Outward shift of the neighbours, gap between filled and empty levels and defect formation energy of point defects in crystals that contain sulfur

The table lists the outward shift of the neighbours, gap between filled and empty levels and defect formation energy of 15 point defects in crystals that contain sulfur, calculated with rev-vdW-DF2 in Quantum ESPRESSO.

| crystal | crystal structure | defect | mean outward shift of neighbours (Å) | gap between filled and empty levels (eV) | defect formation energy (eV) |
|---|---|---|---|---|---|
| GeSb2S4 | R3m | Sb vacancy (site 2 of 2), cell of 27 atoms | 0.078 | 0.000 | 0.91 |
| W2TeS3 | P3m1 | Te-on-W antisite (next to 6 S), cell of 24 atoms | 0.144 | 0.000 | 5.63 |
| GaBS2 | P-6m2 | Ga vacancy, cell of 31 atoms | 0.129 | 0.000 | 3.07 |
| WMoTe2S2 | P3m1 | W vacancy, cell of 23 atoms | -0.012 | 0.000 | 3.05 |
| Mo2Te3S | P3m1 | Mo vacancy (next to 6 Te), cell of 23 atoms | -0.094 | 0.000 | 2.71 |
| MoSnS4 | P-6m2 | S vacancy (next to 3 Mo), cell of 23 atoms | 0.028 | 0.000 | 3.70 |
| WMo2Se2S4 | P3m1 | Se vacancy (next to 3 Mo), cell of 35 atoms | -0.056 | 0.026 | 2.68 |
| Mo4TeSe5S2 | P3m1 | S-on-Se antisite (site 2 of 5), cell of 36 atoms | -0.039 | 0.094 | -0.53 |
| Mo2TeS3 | P3m1 | Te vacancy, cell of 23 atoms | -0.069 | 0.109 | 1.50 |
| GaIn3Se2S2 | R3m | In-on-Ga antisite, +2.4% biaxial strain in the (0001) plane, cell of 32 atoms | 0.135 | 0.131 | -0.13 |
| Mo2Se3S | C2/m | Se vacancy (site 3 of 3), cell of 23 atoms | -0.045 | 0.197 | 2.97 |
| ZnIn2S4 | P6_3mc | S vacancy (next to 3 In and 1 Zn), cell of 41 atoms | -0.047 | 0.333 | 1.79 |
| MoSeS | P-6m2 | Se-on-S antisite, +2% biaxial strain in the (0001) plane, cell of 24 atoms | 0.028 | 0.503 | 0.44 |
| Mo4Se7S | Pm | S-on-Se antisite (site 4 of 7), cell of 24 atoms | -0.024 | 0.829 | -0.52 |
| W2Se3S | P3m1 | S-on-Se antisite (site 2 of 3), cell of 24 atoms | -0.023 | 0.915 | -0.61 |

The outward shift of the neighbours does not follow the gap between filled and empty levels in any clear way here.